# Calculated volume per atom, Fermi velocity and density of states near the Fermi level of crystals of three elements

In the table I have put together the volume per atom, Fermi velocity and density of states near the Fermi level of 9 crystals of three elements. I calculated every value myself in GPAW 26.7.0 at the r2SCAN level.

```
crystal	volume per atom (Å³)	mean Fermi velocity (×10⁵ m/s)	DOS within 0.2 eV of the Fermi level (states/eV per atom)
NiCuPt (half-Heusler)	14.7	2.32	1.03
TiNbMo2 (Imm2)	16.3	4.28	0.83
Al2CoCu (P4/mmm)	12.1	4.45	0.44
VWB2 (Amm2)	9.7	4.87	0.42
TiMoN2 (P4/mmm)	9.8	5.39	0.59
MgNiBi (half-Heusler)	19.9	6.92	0.48
ZrTaC2 (R-3m)	12.0	7.68	0.27
InAgAu (half-Heusler)	22.2	11.40	0.38
LiAlAg2 (P4/mmm)	15.6	12.85	0.24
```

I found the highest Fermi velocity for LiAlAg2, at 12.85 ×10⁵ m/s, while the lowest belongs to NiCuPt, at 2.32 ×10⁵ m/s. When I compared the Fermi velocity with the density of states near the Fermi level, a higher Fermi velocity was most of the time linked to a lower density of states near the Fermi level. An example that breaks the pattern is TiMoN2 compared with Al2CoCu. Its Fermi velocity (5.39 ×10⁵ m/s) is higher than that of Al2CoCu (4.45 ×10⁵ m/s), and still its density of states near the Fermi level (0.59 states/eV per atom) is higher than the 0.44 states/eV per atom of Al2CoCu.